**Table of band gap, formation energy and volume per atom for crystals that contain indium**

This table holds calculated values for 9 crystals that contain indium. It gives their band gap, formation energy and volume per atom. LDA in CP2K was used. Note on the mean atomic mass: it is taken from the formula. It was not calculated.

```
crystal            band gap (eV)  formation energy (eV/atom)  volume per atom (Å³)  mean atomic mass (u)
InGeSb3Te7 (P3m1)            0.0                     -0.1452                29.933                   120
ScInGeTe4 (R3m)              0.0                     -0.5449                28.188                   106
Ga2InBiP2 (P3m1)             0.0                     -0.1484                24.810                    88
Ga3In3SbAs5 (Cm)             0.0                     -0.2232                25.812                    87
AlIn3Se4 (I-42m)             0.0                     -0.5367                24.868                    86
Ga4InSbAs4 (R3m)             0.0                     -0.2382                24.422                    82
In4B2As3P3 (Cm)              0.0                     -0.0250                20.717                    67
MgIn4CuS8 (F-43m)            0.0                     -0.7469                20.947                    57
YInMoSiS8 (I-4m2)            0.0                     -0.7653                22.972                    49
```

The volume per atom ranges from 20.717 Å³ for In4B2As3P3 to 29.933 Å³ for InGeSb3Te7. Crystals with a higher mean atomic mass mostly have a larger volume per atom.

Compare In4B2As3P3 and YInMoSiS8. In4B2As3P3 has a higher mean atomic mass, 67 u against 49 u. Yet its volume per atom is smaller, 20.717 Å³ against 22.972 Å³. The mean volume per atom is 26.722 Å³ for the crystals that contain antimony. There are 3 of them. The mean for all other crystals is 23.750 Å³.

LDA tends to give band gaps below the measured ones.